Table of surface energy, work function and density of states near the Fermi level for films that contain titanium

Calculations with r2SCAN in VASP 6.6.1 gave the surface energy, work function and density of states near the Fermi level of 9 films that contain titanium, which are collected in this table.

| crystal | crystal structure | film | surface energy (J/m²) | work function (eV) | DOS within 0.2 eV of the Fermi level (states/eV per atom) |
|---|---|---|---|---|---|
| TiRuO4(010) | Cmmm | 13.2 Å | 0.7 | 6.002 | 0.3 |
| HfTi4N4(001) | I4/m | 8.4 Å | 1.6 | 2.764 | 0.5 |
| Ti3MoN2(100) | Imm2 | 4.1 Å | 1.9 | 3.451 | 0.8 |
| TiNb2N3(010) | Cmcm | 7.6 Å | 2.2 | 3.826 | 0.4 |
| TiAl5Ru6(010) | Cmmm | 19.0 Å | 2.4 | 4.725 | 0.8 |
| TiTa4Mo5(110) | P4/mmm | 9.0 Å | 2.7 | 4.678 | 0.9 |
| TiRu2Si(110) | Heusler | 14.7 Å | 2.7 | 4.328 | 0.3 |
| Ti2WMoC4(010) | C2/m | 4.6 Å | 3.3 | 4.243 | 0.4 |
| Hf2Ti2C3N(11-20) | R-3m | 4.7 Å | 3.7 | 3.709 | 0.4 |

No clear relation between the density of states near the Fermi level and the surface energy was seen in this table. Of the crystals in the table, Hf2Ti2C3N(11-20) had the highest surface energy, at 3.7 J/m², and TiRuO4(010) the lowest, at 0.7 J/m².